**Crystals of space group P-6m2 and their elastic constant C12, Poisson's ratio and Debye temperature**

What follows is a table of 10 crystals of space group P-6m2 with their elastic constant C12, Poisson's ratio and Debye temperature. None of the values is measured. All were calculated at the MACE-MPA-0 level using MACE. A calculation of this kind does not establish that each crystal can be made, and some of these are known only on paper.

| crystal | C12 (GPa) | Poisson's ratio | elastic Debye temperature (K) |
|---|---|---|---|
| CaCdAsBr | 50.4 | 0.4047 | 149 |
| MnZnSe2 | 65.8 | 0.3849 | 189 |
| Ni4Bi3Sb | 70.5 | 0.2868 | 257 |
| InNi6Sn | 121.0 | 0.3237 | 368 |
| ZrHfW2N4 | 143.3 | 0.3070 | 412 |
| Li6SeC | 48.6 | 0.3059 | 418 |
| Sc2InCuO4 | 73.7 | 0.3230 | 453 |
| Co2NiRu | 160.9 | 0.2829 | 487 |
| ZrCo6Si3Ge3 | 117.9 | 0.2763 | 519 |
| Ti4CrAlN2 | 112.3 | 0.2497 | 617 |

On the whole, crystals with a higher Debye temperature have a lower Poisson's ratio, though there are exceptions. The tendency does not always hold. For Sc2InCuO4 the Debye temperature is 453 K, for Ni4Bi3Sb it is 257 K. The Poisson's ratio of Sc2InCuO4 is 0.3230, which is higher than the 0.2868 of Ni4Bi3Sb.